Calculated values of surface energy and mean nearest-neighbour distance across films with (001) faces

Using PBE as implemented in VASP, we computed the surface energy and mean nearest-neighbour distance of 9 films with (001) faces. The table below summarizes these values.

```json
[
  {"crystal": "Ta(001)", "crystal structure": "bcc", "film": "13.3 Å", "surface energy (J/m²)": 2.460, "mean nearest-neighbour distance (Å)": 2.8121},
  {"crystal": "MgC2(001)", "crystal structure": "I4/mmm", "film": "8.4 Å", "surface energy (J/m²)": 1.030, "mean nearest-neighbour distance (Å)": 1.5728},
  {"crystal": "Ag2Pd(001)", "crystal structure": "Immm", "film": "8.6 Å", "surface energy (J/m²)": 0.957, "mean nearest-neighbour distance (Å)": 2.8171},
  {"crystal": "La2SO6(001)", "crystal structure": "C2/c", "film": "8.1 Å", "surface energy (J/m²)": 0.667, "mean nearest-neighbour distance (Å)": 1.8408},
  {"crystal": "PdSi(001)", "crystal structure": "P4/nmm", "film": "15.1 Å", "surface energy (J/m²)": 0.911, "mean nearest-neighbour distance (Å)": 2.4630},
  {"crystal": "ZnSnO3(001)", "crystal structure": "C2/m", "film": "12.0 Å", "surface energy (J/m²)": 0.573, "mean nearest-neighbour distance (Å)": 1.9743},
  {"crystal": "Hf2TaC3(001)", "crystal structure": "I4/mmm", "film": "6.9 Å", "surface energy (J/m²)": 1.699, "mean nearest-neighbour distance (Å)": 2.2319},
  {"crystal": "HfO2(001)", "crystal structure": "Pbca", "film": "5.1 Å", "surface energy (J/m²)": 1.504, "mean nearest-neighbour distance (Å)": 2.0252},
  {"crystal": "KF(001)", "crystal structure": "rock salt", "film": "16.3 Å", "surface energy (J/m²)": 0.177, "mean nearest-neighbour distance (Å)": 2.6959}
]
```

The largest mean nearest-neighbour distance in the table belongs to Ag2Pd(001) (2.8171 Å), and the smallest belongs to MgC2(001) (1.5728 Å). No clear connection between the surface energy and the mean nearest-neighbour distance emerges from these values.